A table of gap between filled and empty levels, outward shift of the neighbours and maximum shift of a host atom for point defects in crystals that contain indium

This table gathers gap between filled and empty levels, outward shift of the neighbours and maximum shift of a host atom for 12 point defects in crystals that contain indium. All of them came from r2SCAN+rVV10 calculations run in the unnamed plane-wave code.

```
crystal,crystal structure,defect,gap between filled and empty levels (eV),mean outward shift of neighbours (Å),max. shift of a host atom (Å)
AlInP2,P-4m2,"P-on-Al antisite, cell of 32 atoms",0.493,0.0,0.05
In4TeSeS2,P3m1,"Se vacancy, cell of 31 atoms",0.277,-0.2,0.24
Sc2InN3,P-3m1,"In-on-Sc antisite (site 3 of 3), cell of 48 atoms",1.141,0.0,0.05
In2O3,Pbcn,"O vacancy (site 1 of 2), cell of 39 atoms",1.281,0.0,0.19
AlIn2As2P,Imm2,"Al vacancy, cell of 29 atoms",0.000,-0.2,0.31
Al2In3As5,R3m,"Al vacancy (site 2 of 2), cell of 39 atoms",0.000,-0.5,2.16
ScInO3,R32,"Sc vacancy, cell of 39 atoms",0.445,0.2,0.27
YScInN3,P3m1,"In-on-Sc antisite (site 1 of 2), cell of 36 atoms",1.544,0.1,0.08
InAs,Imm2,"In-on-As antisite, +2.25% biaxial strain in the (110) plane, cell of 32 atoms",0.079,0.1,0.26
Sc3Al3GaIn4BN12,P3,"N vacancy (site 1 of 8), cell of 23 atoms",0.000,0.5,0.50
Sc3Ga2InN6,Cm,"Sc-on-Ga antisite (site 1 of 2), cell of 24 atoms",1.562,0.0,0.08
Ga2InSbAs2,Imm2,"Ga vacancy, −1% biaxial strain in the (001) plane, cell of 29 atoms",0.000,-0.3,0.51
```

The 4 crystals that contain arsenic had a mean maximum shift of a host atom of 0.81 Å, the rest one of 0.18 Å. Broadly, the crystals with the larger maximum shifts of a host atom were those with the smaller gaps between filled and empty levels. Not every pair followed this tendency. The O vacancy in In2O3 had the larger maximum shift of a host atom (0.19 Å against 0.05 Å for the P-on-Al antisite in AlInP2), yet its gap between filled and empty levels was larger: 1.281 eV against 0.493 eV.